Calculated densities of states near the Fermi level of crystals of three elements

The following entries cover 10 crystals of three elements. Their densities of states near the Fermi level are calculated values, obtained with PBE in SIESTA. The crystal structures had previously been relaxed with PBEsol. Unlike the other columns, the mean atomic mass comes from the formula rather than from the calculations.

```
crystal          DOS within 0.2 eV of the Fermi level (states/eV per atom)  mean atomic mass (u)
InAuSb2 (P3m1)                                                        0.53                   139
CaHgSb (P-62m)                                                        0.35                   121
Cu2SnBi (P-6m2)                                                       0.38                   114
TiTa2C3 (P-3m1)                                                       0.31                    74
Mo2AsN (P-6m2)                                                        0.55                    70
NbWSi4 (F222)                                                         0.44                    65
Nb4VN5 (P-6m2)                                                        0.14                    49
Ti4CN (I-4m2)                                                         0.52                    36
Ti5C2N3 (R-3m)                                                        0.28                    31
MgCuF4 (Cmmm)                                                         0.51                    27
```

No consistent connection between the mean atomic mass and the density of states near the Fermi level can be seen among these crystals. The density of states near the Fermi level ranges from 0.14 states/eV per atom for Nb4VN5 to 0.55 states/eV per atom for Mo2AsN.